### Table of mean nearest-neighbour distance and density: crystals that contain tantalum

Logged here are 15 crystals that contain tantalum with their mean nearest-neighbour distance and density, computed at the PBE level using the unnamed code.

\begin{tabular}{lrrr}
\hline
crystal & structure & mean nearest-neighbour distance (Å) & density (g/cm³) \\
\hline
HfTi2Ta3N6 & Pmm2 & 2.17 & 11.8 \\
Ta3SeS3 & Cm & 2.50 & 9.3 \\
TaVCN & Pmm2 & 2.16 & 10.6 \\
LaTaP2I2 & R-3m & 2.76 & 6.8 \\
TaMoN & P4/nmm & 2.19 & 12.9 \\
LaTaP2Br2 & R-3m & 2.67 & 6.0 \\
Ta5Ge3 & I4/mcm & 2.65 & 13.9 \\
Ta2Nb5VN8 & P3m1 & 1.97 & 8.0 \\
Ca2TaTlO6 & P4/mmm & 2.17 & 6.4 \\
Ba2LaTaO6 & P4/mmm & 2.29 & 6.7 \\
TiTaSi3Ge & C2 & 2.57 & 7.2 \\
Ta3CN2 & Amm2 & 2.10 & 13.7 \\
TaAg2AsO6 & R-3 & 1.99 & 8.3 \\
Ta6Si2B & P-62m & 2.56 & 13.7 \\
Ti2TaVSi4 & Pmm2 & 2.55 & 6.3 \\
\hline
\end{tabular}

Mean nearest-neighbour distance runs from 1.97 Å for Ta2Nb5VN8 up to 2.76 Å for LaTaP2I2. Sorting by density does not bring the mean nearest-neighbour distance into any recognisable order here. Density hardly separates Ta5Ge3 from Ta3CN2 (13.9 g/cm³ and 13.7 g/cm³), whereas mean nearest-neighbour distance does so clearly (2.65 Å and 2.10 Å).

As is usual with PBE, volumes are likely slightly overestimated and densities slightly underestimated. Whether every crystal here can actually be made is not something these calculations tell us. Some are known only on paper.